## Crystals that contain silicon: Debye temperature and volume per atom

Calculated data: Debye temperature and volume per atom of 7 crystals that contain silicon. Method: PBEsol. Program: VASP.

| crystal | structure | elastic Debye temperature (K) | volume per atom (Å³) |
|---|---|---|---|
| SiO2 | P3_121 | 542 | 12.90 |
| Cr6InSi | Pm-3 | 559 | 12.28 |
| W3SiC4 | P-43m | 376 | 12.15 |
| Si2GeSnO8 | C2/m | 804 | 9.26 |
| Si4SnC5 | I-4 | 894 | 11.27 |
| Si3GeSn2N8 | R3m | 771 | 10.16 |
| Si9Pb | Imm2 | 442 | 21.52 |

The highest Debye temperature is that of Si4SnC5, at 894 K. The lowest Debye temperature is that of W3SiC4, at 376 K. The volume per atom mostly runs against the Debye temperature. A higher Debye temperature tends to mean a smaller volume per atom. SiO2 goes against this: its Debye temperature is higher than that of W3SiC4 (542 K against 376 K), yet its volume per atom is larger (12.90 Å³ against 12.15 Å³). The 3 crystals that contain tin have a mean Debye temperature of 823 K. The others have a mean Debye temperature of 480 K.